**Calculated lattice parameter c, minimum optical phonon frequency and lattice parameter b of crystals of space group Pbam**

This report covers 6 crystals of space group Pbam. Their lattice parameter c, minimum optical phonon frequency and lattice parameter b were obtained from PBEsol calculations carried out in Quantum ESPRESSO and are given in the following table.

| crystal | c (Å) | min. optical phonon at Γ (cm⁻¹) | b (Å) |
|---|---|---|---|
| Sr2PbO4 | 3.5003 | 68.2 | 10.071 |
| Ta2O5 | 3.5586 | 50.1 | 11.983 |
| Ba2PbO4 | 3.5958 | 57.9 | 10.587 |
| Cs2HgSe2 | 4.7138 | 23.9 | 10.261 |
| RbTe | 4.8604 | 15.4 | 10.890 |
| Cs2HgTe2 | 5.0663 | 14.1 | 10.573 |

- The minimum optical phonon frequency ranges from 14.1 cm⁻¹ for Cs2HgTe2 to 68.2 cm⁻¹ for Sr2PbO4.
- Where the lattice parameter c is larger, the minimum optical phonon frequency is usually lower.
- Ba2PbO4 and Ta2O5 form an exception: the larger lattice parameter c belongs to Ba2PbO4 (3.5958 Å, compared with 3.5586 Å), whereas its minimum optical phonon frequency (57.9 cm⁻¹) is higher than that of Ta2O5 (50.1 cm⁻¹).
- Averaged over the 3 crystals that contain oxygen, the minimum optical phonon frequency is 58.7 cm⁻¹. For the remaining crystals the mean is 17.8 cm⁻¹.